# Density of states near the Fermi level and work function of films that contain ruthenium

The table lists the density of states near the Fermi level and work function of 18 films that contain ruthenium. All values were calculated with PBEsol in VASP.

| crystal | crystal structure | film | DOS within 0.2 eV of the Fermi level (states/eV per atom) | work function (eV) |
|---|---|---|---|---|
| Al5Cu3Ru2(110) | C2/m | 7.9 Å | 0.372 | 4.544 |
| RuAsN(100) | Pmn2_1 | 8.5 Å | 0.438 | 4.462 |
| NiRuGe4(11-20) | R-3m | 6.1 Å | 0.503 | 4.597 |
| RuWO4(100) | – | 10 Å, O at the surface | 0.592 | 5.564 |
| Ti2FeRu(110) | – | 8 Å, Ru at the surface | 0.738 | 4.772 |
| TiRuO4(110) | I4_1md | 6.9 Å | 0.772 | 6.319 |
| LaRu3SiSb(11-20) | P-6m2 | 11.5 Å | 0.828 | 4.053 |
| PtRu2(0001) | – | 13 Å, Pt at the surface | 0.950 | 5.572 |
| Al5Ni2IrRu2(110) | P4mm | 4.2 Å | 0.964 | 4.894 |
| CuAgRu(100) | I4mm | 5.2 Å | 1.032 | 4.600 |
| TaRu(11-20) | R-3m | 8.7 Å | 1.069 | 4.108 |
| Mg3Ru2(001) | P4_132 | 3.4 Å | 1.069 | 3.907 |
| RuP(100) | Pnma | 5.5 Å | 1.091 | 5.057 |
| Ru2AsP(010) | Pmn2_1 | 5.6 Å | 1.135 | 4.645 |
| TiCuRu2(110) | P4/mmm | 8.7 Å | 1.144 | 4.571 |
| PtRu5(010) | Pmmn | 12.9 Å | 1.218 | 5.292 |
| RhRu(11-20) | R-3m | 8.0 Å | 1.441 | 4.475 |
| IrRu3(100) | Imm2 | 4.1 Å | 1.734 | 4.715 |

The work function is largest for TiRuO4(110) and smallest for Mg3Ru2(001). The values are 6.319 eV and 3.907 eV. Knowing the density of states near the Fermi level of a crystal here does not help predict its work function.